Results for phosphorus-doped crystals that contain germanium: substitution energy and change in volume per atom

The table lists the substitution energy and change in volume per atom of 13 phosphorus-doped crystals that contain germanium, which I calculated with PBEsol in GPAW.

| crystal | crystal structure | defect | substitution energy (eV) | change in volume (%) |
|---|---|---|---|---|
| Si3Ge5Sn3C | P3m1 | P-doped, cell of 36 atoms | 0.5 | -0.42 |
| SiGe2 | Imm2 | P-doped, cell of 30 atoms | 0.5 | -0.16 |
| Si3Ge4Sn | P3m1 | P-doped, cell of 32 atoms | 0.4 | -0.39 |
| Si3Ge2 | Imm2 | P-doped, cell of 30 atoms | 0.4 | -0.73 |
| Ge | P6_3/mmc | P-doped, cell of 36 atoms | 0.3 | -0.48 |
| Si2Ge5Sn | P3m1 | P-doped, cell of 32 atoms | 0.3 | -0.19 |
| Si15Ge | P3m1 | P-doped, cell of 48 atoms | 0.2 | -0.40 |
| Si3Ge | Fmm2 | P-doped, cell of 32 atoms | 0.0 | -0.85 |
| Si3Ge12Sn | Pm | P-doped, cell of 32 atoms | 0.0 | 0.14 |
| Ge7C | P3m1 | P-doped, cell of 32 atoms | -0.2 | -0.50 |
| RuGe | P2_13 | P-doped, cell of 32 atoms | -0.3 | -0.24 |
| Mg2Ge | antifluorite | P-doped, cell of 24 atoms | -0.4 | -1.12 |
| SnGeSiC | R3m | P-doped, cell of 28 atoms | -1.1 | 3.74 |

For the 3 crystals that contain carbon, the substitution energy averages -0.3 eV, while the others average 0.1 eV. In this table I see no clear relation between the change in volume per atom and the substitution energy. Each defect is neutral, and its energy assumes that atoms are exchanged with the pure elements.